Formation energy, lattice parameter a and band gap of crystals with the cubic perovskite structure that contain oxygen

The table lists the formation energy, lattice parameter a and band gap of 7 crystals with the cubic perovskite structure that contain oxygen, calculated with rSCAN in VASP 6.6.1.

```
crystal,formation energy (eV/atom),a (Å),band gap (eV)
KBiO3,-1.2478,4.21,0.0
HfPbO3,-2.8378,4.11,2.9
KTaO3,-2.9631,3.99,2.6
LaAlO3,-3.7003,3.78,4.0
BaTiO3,-3.4175,4.00,2.1
YAlO3,-3.6041,3.67,3.4
KNbO3,-2.6941,4.03,1.8
```

A larger band gap is, as a rule, accompanied by a lower formation energy. HfPbO3 departs from this pattern relative to BaTiO3. Its band gap is larger, 2.9 eV against 2.1 eV, while its formation energy is higher, -2.8378 eV/atom against -3.4175 eV/atom. Averaged over the 3 crystals that contain potassium, the band gap is 1.5 eV. For the rest it is 3.1 eV.